We begin with a table of 17 crystals of four elements and their volume per atom and density. The values come from calculations with PBE, carried out in VASP 6.6.1.

```
crystal       structure  volume per atom (Å³)  density (g/cm³)
Zr4Co4Sb3As       P-43m                  18.3             7.85
Zn3Cd2CuO6         P3m1                  13.7             5.85
Al2InBAs4          P3m1                  22.5             4.41
PdW3Si3Ge2         Fmm2                  14.8            11.10
Si3SnPbC3            Pm                  15.9             5.84
Mn2FeNi4Pt         P4mm                  12.4             9.96
Co2NiRu2Si10        R3m                  13.8             5.28
BaZnBiF          P4/nmm                  25.8             6.94
Sr2VInO6         P4/mmm                  13.2             5.48
Ga2In2Sb3As        Pmm2                  31.5             5.33
Al4In4Bi7As        Imm2                  35.2             6.21
Ti2Ta3NbC6           Pm                  10.9            10.19
Al2GaBN4          I-42m                   9.5             4.14
LaAgTeSe         P2_1/c                  27.1             6.93
Al6Sb2AsP3           C2                  24.1             3.29
Ni2Ru2SiGe         P3m1                  12.6             9.24
KLiTiN2           P-4m2                  15.5             2.60
```

- No clear connection between the density and the volume per atom can be seen among the crystals listed.
- Density is the mean atomic mass divided by the volume per atom. With the mass in u and the volume in Å³, multiplying this ratio by 1.6605 gives the density in g/cm³.
- The 4 crystals that contain aluminium have a mean density of 4.51 g/cm³, while the others average 7.12 g/cm³.